The following table holds calculated electron affinity, surface energy, minimum direct gap and ionisation energy for 8 films that contain tellurium. The calculations used PBEsol and were run in VASP.

```
crystal             crystal structure    film  electron affinity (eV)  surface energy (J/m²)  minimum direct gap (eV)  ionisation energy (eV)
ZrInAgTe3(010)                 P2_1/m   4.1 Å                    4.39                  0.335                      1.0                    5.37
Cd3TeSeS(11-20)                  P3m1   6.5 Å                    4.02                  0.317                      1.5                    5.55
ZnTe(110)                 zinc blende   4.3 Å                    3.03                  0.282                      2.4                    5.35
ZnCdHgTe3(100)                   Imm2   6.7 Å                    3.91                  0.274                      1.1                    5.05
Li2Te(111)               antifluorite  11.3 Å                    1.82                  0.270                      3.1                    4.54
GaInTe5(100)                      I-4   7.9 Å                    4.13                  0.236                      1.2                    5.31
Cd2Hg2Te3Se(11-20)               P3m1   9.1 Å                    4.26                  0.173                      1.1                    5.32
GaAgTeSe(11-20)                  P3m1   7.7 Å                    4.34                 -0.181                      1.2                    5.39
```

With 3.1 eV, Li2Te(111) has the largest minimum direct gap of all, while the minimum direct gap of ZrInAgTe3(010), 1.0 eV, is the smallest in the table. On the whole, a larger minimum direct gap goes with a smaller electron affinity. The tendency does not hold for GaInTe5(100) and ZnCdHgTe3(100). Although GaInTe5(100) has a larger minimum direct gap (1.2 eV, compared with 1.1 eV), its electron affinity is larger: 4.13 eV against 3.91 eV.